For 11 hafnium-doped crystals, the substitution energy, distance to the site's neighbours and density of states near the Fermi level were calculated with r2SCAN using the unnamed code and are given below.

| crystal | crystal structure | defect | substitution energy (eV) | mean distance to neighbours (Å) | DOS within 0.4 eV of the Fermi level (states/eV per atom) |
|---|---|---|---|---|---|
| Y4ScAs5 | I4/m | Hf-doped, cell of 40 atoms | 0.68 | 2.79 | 0.111 |
| ZrTe | WC type | Hf-doped, cell of 36 atoms | 0.56 | 2.91 | 0.220 |
| Zr2PtIr3Si4 | P-4m2 | Hf-doped, cell of 30 atoms | 0.46 | 3.11 | 0.350 |
| Sc4Ir7Si6 | Im-3m | Hf-doped, cell of 34 atoms | 0.17 | 2.86 | 0.392 |
| TiPd3 | P6_3/mmc | Hf-doped, cell of 48 atoms | -0.77 | 2.79 | 0.446 |
| Nb5C2N3 | Cm | Hf-doped, cell of 30 atoms | 0.17 | 2.28 | 0.460 |
| Zr3CN | R-3 | Hf-doped, cell of 30 atoms | 0.02 | 2.28 | 0.572 |
| LaTe | rock salt | Hf-doped, cell of 32 atoms | 3.71 | 3.04 | 0.709 |
| Ta2NbWMo2 | Cmm2 | Hf-doped, cell of 24 atoms | 0.57 | 2.82 | 0.730 |
| NbIr | P4/mmm | Hf-doped, cell of 32 atoms | -0.59 | 2.87 | 0.783 |
| ThAu | Cmcm | Hf-doped, cell of 24 atoms | 0.68 | 2.93 | 0.930 |

The distance to the site's neighbours varies without a discernible dependence on the density of states near the Fermi level. With 0.930 states/eV per atom, Hf-doped ThAu shows the highest density of states near the Fermi level. Hf-doped Y4ScAs5 shows the lowest, with 0.111 states/eV per atom.

Each defect is neutral. The reference for exchanged atoms is the corresponding pure element.